Calculations with PBEsol in Quantum ESPRESSO supplied the basal-plane thermal expansion coefficient at 300 K, formation energy, Poisson's ratio and longitudinal speed of sound shown here for 7 crystals that contain mercury.

| crystal | structure | basal-plane thermal expansion coefficient at 300 K (×10⁻⁶/K) | formation energy (eV/atom) | Poisson's ratio | longitudinal speed of sound (km/s) |
|---|---|---|---|---|---|
| Cs2HgO2 | I4/mmm | 46.4 | -1.109 | 0.33 | 2.48 |
| Rb2HgO2 | I4/mmm | 40.7 | -1.093 | 0.30 | 2.83 |
| LaHg2 | P6/mmm | 9.1 | -0.593 | 0.30 | 2.93 |
| ZnHgS2 | P3m1 | 5.3 | -0.463 | 0.35 | 3.94 |
| Ba2Hg | I4/mmm | 19.6 | -0.413 | 0.25 | 2.28 |
| CdHgSeS | P3m1 | 3.2 | -0.369 | 0.38 | 3.39 |
| HgCdTe2 | P3m1 | 3.9 | -0.237 | 0.36 | 2.95 |

Crystals with a larger basal-plane thermal expansion coefficient at 300 K mostly have a lower formation energy, though there are exceptions. For Ba2Hg (basal-plane thermal expansion coefficient at 300 K 19.6 ×10⁻⁶/K, formation energy -0.413 eV/atom) and LaHg2 (basal-plane thermal expansion coefficient at 300 K 9.1 ×10⁻⁶/K, formation energy -0.593 eV/atom), the tendency fails: the larger basal-plane thermal expansion coefficient at 300 K belongs to Ba2Hg, yet its formation energy is higher. At 46.4 ×10⁻⁶/K, the basal-plane thermal expansion coefficient at 300 K of Cs2HgO2 is the largest listed. CdHgSeS sits at the other end with 3.2 ×10⁻⁶/K.